Take 10 crystals that contain oxygen. Their band gaps were worked out with mBJ in VASP 6.6.1, and that is what the table shows. Before any of this, the structures had been relaxed with a different method, r2SCAN. The mean atomic mass isn't a result of the calculations. It follows directly from the formula.

```
crystal,structure,band gap (eV),mean atomic mass (u)
Mg2SiSnO6,Cm,3.9,29.14
ZrSiO4,P2,5.7,30.55
KNbO3,R3m,3.1,36.00
LaYH2O4,Pm,5.1,36.73
LuYAl2O6,I-42m,5.3,41.38
CaTi2PbO6,P4/mmm,2.3,43.90
KLaSn2O6,P4/mmm,2.9,51.14
HfAl2PbO6,I-42m,3.5,53.56
Ba2NbBiO6,I4/m,2.8,67.25
Ba2PdPbO4,I4/mmm,0.0,81.53
```

If you run down the column, ZrSiO4 has the largest band gap at 5.7 eV, and Ba2PdPbO4 has the smallest at 0.0 eV. If you sort by band gap, the mean atomic masses tend to drop as you go, so a larger band gap mostly goes with a lower mean atomic mass. An exception is LuYAl2O6: its band gap is larger than that of Mg2SiSnO6 (5.3 eV against 3.9 eV), yet its mean atomic mass is higher (41.38 u against 29.14 u). Of the crystals here, 3 contain lead. Their mean band gap is 1.9 eV, against 4.1 eV for the others.